The table holds calculated ionisation energy, surface energy and band gap for 9 films with (010) faces. All runs used r2SCAN in the unnamed code.

| crystal | crystal structure | film | ionisation energy (eV) | surface energy (J/m²) | band gap (eV) |
|---|---|---|---|---|---|
| SnPb4Te2S3(010) | I4mm | 9.3 Å | 4.096 | 0.178 | 0.6 |
| YS2(010) | C2/m | 6.4 Å | 4.801 | 0.807 | 1.9 |
| AlGaIn4As6(010) | Cm | 18.9 Å | 5.073 | 0.611 | 0.9 |
| AlGa2In2P5(010) | Cm | 7.9 Å | 5.619 | 0.809 | 1.6 |
| Al2GaAsP2(010) | Imm2 | 9.8 Å | 5.654 | 0.939 | 1.2 |
| Ta2O5(010) | Pmmn | 6.6 Å | 5.881 | 0.848 | 2.4 |
| Ag2O3(010) | Fdd2 | 9.7 Å | 6.777 | 1.249 | 0.3 |
| NbAlO4(010) | Pbcn | 11.3 Å | 7.097 | 1.205 | 3.2 |
| TaAlO4(010) | Pbcn | 16.9 Å | 7.348 | 1.459 | 3.8 |

I find the highest surface energy for TaAlO4(010) (1.459 J/m²) and the lowest for SnPb4Te2S3(010) (0.178 J/m²). I see a tendency for a higher ionisation energy to go with a higher surface energy. It is not without exceptions. Compare AlGaIn4As6(010) with YS2(010): AlGaIn4As6(010) has the higher ionisation energy (5.073 eV versus 4.801 eV), but a surface energy (0.611 J/m²) that is lower than that of YS2(010) (0.807 J/m²). For the 4 entries that contain oxygen, the mean surface energy comes to 1.190 J/m². For the others it is 0.669 J/m².